**Maximum atomic spin moment and maximum gap near the Fermi level in point defects in crystals that contain sodium**

The table holds the maximum atomic spin moment and maximum gap near the Fermi level of 7 point defects in crystals that contain sodium. All values are my own calculations with LDA, run in GPAW 26.7.0. The geometries come from an earlier relaxation with r2SCAN.

| crystal | crystal structure | defect | max. spin moment of an atom (μB) | max. gap near the Fermi level (eV) |
|---|---|---|---|---|
| Na6AsPS8 | P-4 | As-on-S antisite (next to 1 P), cell of 32 atoms | 0.3 | 0.694 |
| Na2CdSiO4 | C222_1 | In-doped, cell of 32 atoms | 0.1 | 2.073 |
| NaReO4 | I4_1/a | Na vacancy, cell of 23 atoms | 0.1 | 3.486 |
| NaCrSe2 | R-3m | 14.3% Mg | 2.7 | 0.711 |
| Na2MgC2O6 | R-3 | Ga-doped, cell of 44 atoms | 0.1 | 4.352 |
| NaHS | P2_1/m | H vacancy, cell of 35 atoms | 0.3 | 2.756 |
| Na4AgCl5 | Immm | Te-doped, cell of 30 atoms | 0.2 | 1.808 |

There is a tendency for the maximum gap near the Fermi level to be smaller in crystals whose maximum atomic spin moment is larger, but it does not hold for every pair. An exception I find is the H vacancy in NaHS, whose maximum atomic spin moment (0.3 μB) is larger than that of Te-doped Na4AgCl5 (0.2 μB) while its maximum gap near the Fermi level (2.756 eV) is larger than that of Te-doped Na4AgCl5 (1.808 eV). The maximum gap near the Fermi level ranges from 0.694 eV for the As-on-S antisite in Na6AsPS8 to 4.352 eV for Ga-doped Na2MgC2O6.